**Calculated product of resistivity and mean free path, volume per atom, elastic constant C13 and Drude plasma energy of crystals of space group P4/mmm that contain gold**

The following table contains calculated values of the product of resistivity and mean free path, volume per atom, elastic constant C13 and Drude plasma energy for 12 crystals of space group P4/mmm that contain gold. The calculations were carried out in VASP 6.6.1 with PBEsol.

| crystal | resistivity × mean free path (×10⁻¹⁶ Ω m²) | volume per atom (Å³) | C13 (GPa) | Drude plasma energy (eV) |
|---|---|---|---|---|
| AuPt | 7.3 | 15.98 | 203 | 6.95 |
| AuPd | 9.1 | 15.71 | 174 | 6.57 |
| NbAu3 | 8.8 | 16.95 | 167 | 6.42 |
| InNi2Au | 21.8 | 14.15 | 146 | 3.56 |
| InAu2Pd | 9.5 | 17.02 | 142 | 6.52 |
| InNiAu2 | 9.0 | 16.08 | 141 | 5.88 |
| InCuAu2 | 8.7 | 16.58 | 135 | 8.41 |
| InAg2Au | 9.2 | 17.78 | 98 | 8.38 |
| AuPdSn4 | 10.9 | 23.50 | 74 | 6.74 |
| NiAuSn4 | 10.5 | 22.31 | 68 | 6.65 |
| CoAuSn4 | 14.4 | 21.81 | 67 | 5.03 |
| Y3Zn2Au | 15.5 | 21.92 | 55 | 3.43 |

As a rule, the crystals with the larger volume per atom are those with the lower elastic constant C13. AuPt and InNi2Au run against this tendency. Although AuPt has the larger volume per atom (15.98 Å³, compared with 14.15 Å³ for InNi2Au), its elastic constant C13 of 203 GPa is higher than the 146 GPa of InNi2Au. A similar volume per atom does not imply a similar elastic constant C13: AuPt and InNiAu2, at 15.98 Å³ and 16.08 Å³, have an elastic constant C13 of 203 GPa and 141 GPa respectively.